### Minimum direct gaps for crystals that contain zinc

Below are minimum direct gaps for 9 crystals that contain zinc. The values were computed with mBJ, using VASP 6.6.1. The crystal structures were relaxed beforehand with PBE. The mean atomic mass is not a calculated result. It follows from the formula.

```
crystal,minimum direct gap (eV),mean atomic mass (u)
HgZnTe2 (P3m1),0.8,130.29
ZnCdO2 (R3m),1.7,52.45
ZnCd4Te5 (Imm2),1.7,115.30
Zn2CdSe2S (Cm),2.4,72.20
ZnCdSn2O6 (Cm),2.7,51.12
CaZn3O4 (Amm2),3.2,37.53
ZnS (P6_3mc),3.7,48.72
MgTi2ZnO6 (R3),3.9,28.14
Zn2SiSnO6 (R3),4.0,37.35
```

In most cases, the larger the minimum direct gap, the lower the mean atomic mass. Against the tendency: minimum direct gap 2.4 eV for Zn2CdSe2S and 1.7 eV for ZnCdO2, mean atomic mass 72.20 u and 52.45 u. The mean atomic mass of Zn2CdSe2S is thus higher despite its larger minimum direct gap. Of the crystals listed, Zn2SiSnO6 has the largest minimum direct gap and HgZnTe2 the smallest. The mean minimum direct gap is 2.1 eV among the 4 crystals that contain cadmium and 3.1 eV among the others.